For 10 crystals of three elements, the table lists the Fermi velocity and density of states near the Fermi level as computed with revPBE. I ran all calculations in Quantum ESPRESSO. The structures used here had been relaxed beforehand with PBE, a different method.

```
crystal           mean Fermi velocity (×10⁵ m/s)  DOS within 0.2 eV of the Fermi level (states/eV per atom)
NbWC2 (R-3m)                               6.958                                                        0.4
NbCrC2 (R-3m)                              3.748                                                        0.5
CaFeO2 (P4/mmm)                            3.519                                                        0.4
FePbO2 (P4/mmm)                            3.037                                                        0.6
CdCuO2 (P4/mmm)                            3.435                                                        0.6
VCo2Sn (Heusler)                           1.587                                                        1.0
TiNbC2 (R-3m)                              6.048                                                        0.3
VFe2Sn (Heusler)                           1.502                                                        1.1
ZrCrN2 (P-6m2)                             4.110                                                        0.4
ZrMoN2 (P-6m2)                             4.445                                                        0.4
```

In general, the density of states near the Fermi level is lower where the Fermi velocity is higher, although the trend is not strict. An exception is found for NbWC2 and TiNbC2: the Fermi velocity of NbWC2 is higher (6.958 ×10⁵ m/s against 6.048 ×10⁵ m/s), yet its density of states near the Fermi level is higher (0.4 states/eV per atom against 0.3 states/eV per atom). The mean Fermi velocity is 5.585 ×10⁵ m/s for the 3 crystals that contain niobium and 3.091 ×10⁵ m/s for those that do not. Of all entries, NbWC2 has the highest Fermi velocity (6.958 ×10⁵ m/s) and VFe2Sn the lowest (1.502 ×10⁵ m/s).